# Band gap and mean nearest-neighbour distance in films with (11-20) faces

Listed here are 6 films with (11-20) faces with their band gap and mean nearest-neighbour distance, as calculated with PBEsol in GPAW.

| crystal | crystal structure | film | band gap (eV) | mean nearest-neighbour distance (Å) |
|---|---|---|---|---|
| K3Na2Bi5S10(11-20) | – | 10 Å, Na at the surface | 1.07 | 2.766 |
| Ta2MoB6(11-20) | – | 9 Å, Mo at the surface | 0.00 | 1.972 |
| SrZrBi2(11-20) | R-3m | 4.3 Å | 0.71 | 2.994 |
| Cs2GeCS(11-20) | P-6m2 | 5.3 Å | 0.00 | 2.723 |
| Al(11-20) | hcp | 11.4 Å | 0.00 | 2.758 |
| ZrWC2(11-20) | P-6m2 | 4.6 Å | 0.00 | 2.075 |

The mean nearest-neighbour distance ranges from 1.972 Å for Ta2MoB6(11-20) to 2.994 Å for SrZrBi2(11-20). I see a general tendency for the band gap to be larger in crystals whose mean nearest-neighbour distance is larger. Compare SrZrBi2(11-20) and K3Na2Bi5S10(11-20). Although the mean nearest-neighbour distance of SrZrBi2(11-20) (2.994 Å) is larger than that of K3Na2Bi5S10(11-20) (2.766 Å), the band gap of SrZrBi2(11-20) (0.71 eV) is smaller than that of K3Na2Bi5S10(11-20) (1.07 eV). With mean nearest-neighbour distances of 2.766 Å and 2.758 Å, K3Na2Bi5S10(11-20) and Al(11-20) are almost alike in this respect. Their band gaps, 1.07 eV and 0.00 eV, are not.